Below are distance to the site's neighbours and density of states near the Fermi level for 12 point defects in crystals that contain niobium. The values come from GFN1-xTB calculations run in tblite 0.8.0.

| crystal | crystal structure | defect | mean distance to neighbours (Å) | DOS within 0.4 eV of the Fermi level (states/eV per atom) |
|---|---|---|---|---|
| NbW3S8 | Imm2 | 12.5% Cl | 2.4867 | 0.02 |
| NbMo3Se8 | Pmm2 | Te-doped, cell of 24 atoms | 2.7458 | 0.32 |
| NbW2MoS8 | P-6m2 | P-doped, cell of 36 atoms | 2.5259 | 0.36 |
| NbMoS4 | P-6m2 | Sc-doped, cell of 24 atoms | 2.4764 | 0.38 |
| NbSi3C4 | P3m1 | Ta-doped, cell of 32 atoms | 2.1424 | 0.42 |
| NbWMo2S8 | P3m1 | Sc-doped, cell of 36 atoms | 2.4717 | 0.48 |
| NbWSeS3 | – | 16.7% Cl, sheet | 2.5798 | 0.48 |
| NbMo3S8 | P-6m2 | 12.5% P | 2.5468 | 0.55 |
| NbWS4 | – | 6.25% P, sheet | 2.4416 | 0.64 |
| NbSeS | – | 25% Bi, sheet | 2.6682 | 0.76 |
| NbSe2 | – | 12.5% P, sheet | 2.3870 | 0.84 |
| Nb3S4 | P6_3/m | V-doped, cell of 28 atoms | 2.5476 | 1.04 |

Of all entries, V-doped Nb3S4 shows the highest density of states near the Fermi level (1.04 states/eV per atom) and NbW3S8 with 12.5% Cl the lowest (0.02 states/eV per atom). No clear link between distance to the site's neighbours and density of states near the Fermi level appears here.